This table covers 8 point defects in crystals that contain platinum. For each, the density of states near the Fermi level and defect formation energy were computed with PBE. Quantum ESPRESSO was used.

| crystal | crystal structure | defect | DOS within 0.4 eV of the Fermi level (states/eV per atom) | defect formation energy (eV) |
|---|---|---|---|---|
| CaPt2 | cubic Laves | Pt vacancy, cell of 23 atoms | 0.594 | 0.81 |
| NiPtSi | half-Heusler | Ni vacancy, cell of 23 atoms | 0.445 | 1.10 |
| CuPt7 | Fm-3m | Pt vacancy (next to 2 Cu and 10 Pt), cell of 31 atoms | 1.212 | 1.23 |
| PtTeSe | P3m1 | Se-on-Pt antisite, cell of 27 atoms | 0.324 | 1.42 |
| SrPt2 | cubic Laves | Pt vacancy, cell of 23 atoms | 0.556 | 2.01 |
| LiPt | CsCl type | N interstitial, cell of 33 atoms | 0.384 | 2.01 |
| BaPtSi | P2_13 | Si-on-Pt antisite, cell of 24 atoms | 0.359 | 2.06 |
| Al3CuPt | P3m1 | Cu-on-Pt antisite, cell of 30 atoms | 0.231 | 2.14 |

Of all entries, the density of states near the Fermi level of the Pt vacancy in CuPt7 is highest (1.212 states/eV per atom). That of the Cu-on-Pt antisite in Al3CuPt is lowest (0.231 states/eV per atom). When the crystals are compared, a higher density of states near the Fermi level is usually matched by a lower defect formation energy. One exception is the Pt vacancy in SrPt2 compared with the Se-on-Pt antisite in PtTeSe: the Pt vacancy in SrPt2 has the higher density of states near the Fermi level of the two (0.556 states/eV per atom against 0.324 states/eV per atom), yet its defect formation energy is higher (2.01 eV against 1.42 eV).

Neutral defects are considered. The energies are for atoms exchanged with the pure elements.